For 11 films with (11-20) faces we collect here the ionisation energy, minimum direct gap and electron affinity, obtained from calculations with PBE+D4 in VASP. The crystal structures had been relaxed beforehand with PBE.

<table>
<tr><th>crystal</th><th>crystal structure</th><th>film</th><th>ionisation energy (eV)</th><th>minimum direct gap (eV)</th><th>electron affinity (eV)</th></tr>
<tr><td>CdS(11-20)</td><td>wurtzite</td><td>8.4 Å</td><td>6.13</td><td>1.847</td><td>4.282</td></tr>
<tr><td>CsRbI2(11-20)</td><td>R-3m</td><td>13.5 Å</td><td>5.14</td><td>3.358</td><td>1.784</td></tr>
<tr><td>LiAlS2(11-20)</td><td>R3m</td><td>9.5 Å</td><td>5.94</td><td>2.345</td><td>3.794</td></tr>
<tr><td>Al2CuAgO4(11-20)</td><td>P-6m2</td><td>4.4 Å</td><td>4.61</td><td>0.966</td><td>3.649</td></tr>
<tr><td>In4BiSbP2(11-20)</td><td>–</td><td>9 Å, Bi at the surface</td><td>4.60</td><td>0.798</td><td>3.803</td></tr>
<tr><td>Zn2CdHgS4(11-20)</td><td>P3m1</td><td>10.0 Å</td><td>5.87</td><td>1.487</td><td>4.388</td></tr>
<tr><td>Zn3Se2S(11-20)</td><td>P3m1</td><td>4.0 Å</td><td>5.92</td><td>2.540</td><td>3.382</td></tr>
<tr><td>Al5As3P2(11-20)</td><td>R3m</td><td>4.0 Å</td><td>5.78</td><td>2.171</td><td>3.719</td></tr>
<tr><td>GaInSbAs(11-20)</td><td>P3m1</td><td>6.6 Å</td><td>5.02</td><td>1.070</td><td>4.274</td></tr>
<tr><td>In2TeC(11-20)</td><td>R3m</td><td>6.0 Å</td><td>4.64</td><td>0.357</td><td>4.346</td></tr>
<tr><td>Sr2AgAuBi2(11-20)</td><td>P-6m2</td><td>4.9 Å</td><td>3.82</td><td>0.674</td><td>3.236</td></tr>
</table>

The minimum direct gap spans a range from 0.357 eV for In2TeC(11-20) to 3.358 eV for CsRbI2(11-20). Crystals with a larger minimum direct gap mostly show a higher ionisation energy too, even if a few do not follow this pattern. A counterexample is provided by CsRbI2(11-20) and CdS(11-20). With a minimum direct gap of 3.358 eV, CsRbI2(11-20) lies above CdS(11-20) at 1.847 eV, but its ionisation energy, at 5.14 eV, is lower than the 6.13 eV found for CdS(11-20). Another case is In4BiSbP2(11-20) compared with In2TeC(11-20). Although In4BiSbP2(11-20) has a larger minimum direct gap (0.798 eV versus 0.357 eV), its ionisation energy (4.60 eV) is lower than that of In2TeC(11-20) (4.64 eV). Averaged over the 3 crystals that contain indium, the minimum direct gap is 0.742 eV, compared with 1.923 eV for the remaining ones.